Listed in this table are 11 crystals of space group I4/mmm, together with their density, mean nearest-neighbour distance, density of states near the Fermi level and formation energy. All values were calculated with r2SCAN using VASP 6.6.1.

```
crystal   density (g/cm³)  mean nearest-neighbour distance (Å)  DOS within 0.2 eV of the Fermi level (states/eV per atom)  formation energy (eV/atom)
NiAuSn              11.98                                 2.68                                                       0.64                       -0.08
W3Si4               11.44                                 2.58                                                       0.17                       -0.26
ThRu2Sn2            10.31                                 2.76                                                       0.45                       -0.35
SrAg2Sn2             7.01                                 2.95                                                       0.32                       -0.39
ZrW2N3              12.87                                 2.14                                                       0.47                       -0.50
LuGa2Ni2             9.19                                 2.48                                                       0.73                       -0.55
ZrV2N3               6.46                                 2.02                                                       0.62                       -1.37
ZrNb2N3              7.84                                 2.19                                                       0.35                       -1.44
Hf2Ti3N5             9.07                                 2.14                                                       0.40                       -1.97
LaO2                 6.95                                 2.14                                                       0.40                       -2.67
Sr2VO4               5.24                                 2.10                                                       0.28                       -3.08
```

As a rule, the mean nearest-neighbour distance and the formation energy rise together in this table, although individual crystals may depart from this. Compare LaO2 and ZrV2N3: the mean nearest-neighbour distance is larger for LaO2 (2.14 Å against 2.02 Å), whereas the formation energy of LaO2 is lower (-2.67 eV/atom against -1.37 eV/atom). This does not follow the tendency. The same irregularity appears in the comparison of SrAg2Sn2 with NiAuSn. Here the mean nearest-neighbour distance of SrAg2Sn2 (2.95 Å) is larger than that of NiAuSn (2.68 Å), and yet the formation energy of SrAg2Sn2 is lower, -0.39 eV/atom against -0.08 eV/atom. The formation energy ranges from -3.08 eV/atom for Sr2VO4 to -0.08 eV/atom for NiAuSn.